Here are the calculated band gap, ionisation energy and electron affinity of 6 films that contain zinc. Method: PBEsol+U, run in VASP. Before the calculations, the structures were relaxed with PBEsol.

```
crystal         crystal structure                     film  band gap (eV)  ionisation energy (eV)  electron affinity (eV)
Zn3TeS2(10-10)                  –  10 Å, Te at the surface          1.018                   4.481                   3.462
Zn2TeSe(11-20)               P3m1                    8.3 Å          2.115                   5.656                   3.542
ZnS(110)              zinc blende                    9.5 Å          2.782                   6.324                   3.542
MgZnO2(11-20)                R-3m                    9.0 Å          1.362                   4.980                   3.618
Zn3SeS2(010)                 Imm2                   11.6 Å          2.299                   6.002                   3.703
ZnCdSnO4(010)                   –  10 Å, Zn at the surface          1.105                   6.785                   5.679
```

In electron affinity, Zn3TeS2(10-10) sits at the bottom with 3.462 eV. ZnCdSnO4(010) sits at the top with 5.679 eV. In most cases, the crystal with the larger electron affinity also has the higher ionisation energy. MgZnO2(11-20) and ZnS(110) break the trend. With 3.618 eV, the electron affinity of MgZnO2(11-20) is larger than the 3.542 eV of ZnS(110). The ionisation energy of MgZnO2(11-20) is lower, though: 4.980 eV against 6.324 eV. The mean electron affinity is 3.569 eV for the 3 crystals that contain sulfur and 4.280 eV for the rest.